## Crystals of three elements: mean nearest-neighbour distance and density

Values of mean nearest-neighbour distance and density for 13 crystals of three elements. They were calculated in UPET 0.3.1 with PET-MAD-S 1.6. Unlike the other columns, the mean atomic mass is derived from the formula.

| crystal | mean nearest-neighbour distance (Å) | density (g/cm³) | mean atomic mass (u) |
|---|---|---|---|
| Pb3SeS2 (I4/mmm) | 2.982 | 7.64 | 127.45 |
| YCdPd (half-Heusler) | 2.875 | 6.99 | 102.58 |
| Al2SbP (P4/mmm) | 2.716 | 4.28 | 51.67 |
| Pd2GeBi (Cm) | 2.575 | 10.54 | 123.61 |
| V2SeS (Imm2) | 2.425 | 6.14 | 53.23 |
| Si10GeSn (Pm) | 2.374 | 3.05 | 39.35 |
| TaNbC2 (P3m1) | 2.232 | 11.02 | 74.47 |
| Ti3WC4 (Pm-3m) | 2.168 | 7.64 | 46.94 |
| SrSnO3 (P4/mbm) | 2.163 | 6.36 | 50.87 |
| MgPbF4 (Pmn2_1) | 2.108 | 6.56 | 51.25 |
| HfTiO4 (P-4m2) | 1.973 | 7.63 | 48.39 |
| Co2NCl (P-4m2) | 1.936 | 5.60 | 41.83 |
| TiZnF6 (R-3) | 1.890 | 3.65 | 28.40 |

A higher mean atomic mass mostly goes with a higher density in this table. V2SeS goes against this: its mean atomic mass is higher than that of Ti3WC4 (53.23 u against 46.94 u), yet its density is lower (6.14 g/cm³ against 7.64 g/cm³). Why is V2SeS less dense than Ti3WC4 with heavier atoms? Its atoms take up more room, 14.4 Å³ per atom against 10.2 Å³. Al2SbP and HfTiO4 also break the trend. Al2SbP has the higher mean atomic mass (51.67 u against 48.39 u), but its density of 4.28 g/cm³ is lower than the 7.63 g/cm³ of HfTiO4. Al2SbP: heavier atoms than HfTiO4, yet less dense. Cause: volume per atom 20.0 Å³ against 10.5 Å³. For density, the top value is 11.02 g/cm³, for TaNbC2. The bottom value is 3.05 g/cm³, for Si10GeSn.